Films that contain tellurium: ionisation energy and electron affinity

The table below lists ionisation energy and electron affinity for 10 films that contain tellurium, calculated with LDA in SIESTA 5.4.2. Geometries come from an earlier relaxation with PBE.

| crystal | crystal structure | film | ionisation energy (eV) | electron affinity (eV) |
|---|---|---|---|---|
| AuGe2SbTe5(11-20) | P3m1 | 4.2 Å | 4.516 | 4.25 |
| SnTe(110) | rock salt | 9.0 Å | 4.722 | 4.13 |
| SnPbTeSe(11-20) | R3m | 4.5 Å | 4.860 | 3.73 |
| HgTe(10-10) | P3_221 | 6.9 Å | 4.968 | 4.14 |
| MgCd3HgTe5(100) | Imm2 | 7.0 Å | 5.349 | 3.96 |
| Cd2HgTe2Se(010) | Imm2 | 6.9 Å | 5.366 | 4.20 |
| InAuTe2(11-20) | P3m1 | 4.6 Å | 5.407 | 3.92 |
| Zn2TeSe(11-20) | – | 8 Å, Te at the surface | 5.819 | 3.57 |
| MgCdTe2(11-20) | P3m1 | 4.6 Å | 5.927 | 3.23 |
| Rb2TeCl6(111) | Fm-3m | 6.1 Å | 6.282 | 3.62 |

- In most cases, the crystal with the higher ionisation energy has the smaller electron affinity.
- Cd2HgTe2Se(010) and SnPbTeSe(11-20) do not fit the tendency. The ionisation energy of Cd2HgTe2Se(010) is higher (5.366 eV against 4.860 eV), while its electron affinity is larger (4.20 eV against 3.73 eV).
- Mean electron affinity: 4.10 eV for the 3 crystals that contain mercury, 3.78 eV for the remaining ones.